All values in the table below are results of calculations with rVV10 in the unnamed code. They give the band gap and mean nearest-neighbour distance of 6 crystals that contain zinc.

| crystal | band gap (eV) | mean nearest-neighbour distance (Å) |
|---|---|---|
| ZnGe4PbN2 (P-6m2) | 0.00 | 2.43 |
| ZnSi4PbN2 (P-6m2) | 0.00 | 2.29 |
| Ti4ZnPbN2 (P-6m2) | 0.00 | 2.32 |
| Zn3Sn5O8 (P4mm) | 1.32 | 2.11 |
| Mg2ZnSn5O8 (Pmm2) | 1.33 | 2.09 |
| MgZn2Sn5O8 (Pmm2) | 1.37 | 2.10 |

A larger mean nearest-neighbour distance goes, as a rule, with a smaller band gap. A counterexample is provided by MgZn2Sn5O8 and Mg2ZnSn5O8. The mean nearest-neighbour distance is 2.10 Å for MgZn2Sn5O8 and 2.09 Å for Mg2ZnSn5O8, so that of MgZn2Sn5O8 is larger. The band gap is 1.37 eV for MgZn2Sn5O8 and 1.33 eV for Mg2ZnSn5O8, so that of MgZn2Sn5O8 is larger. With respect to the mean nearest-neighbour distance, the extremes are ZnGe4PbN2 at 2.43 Å and Mg2ZnSn5O8 at 2.09 Å.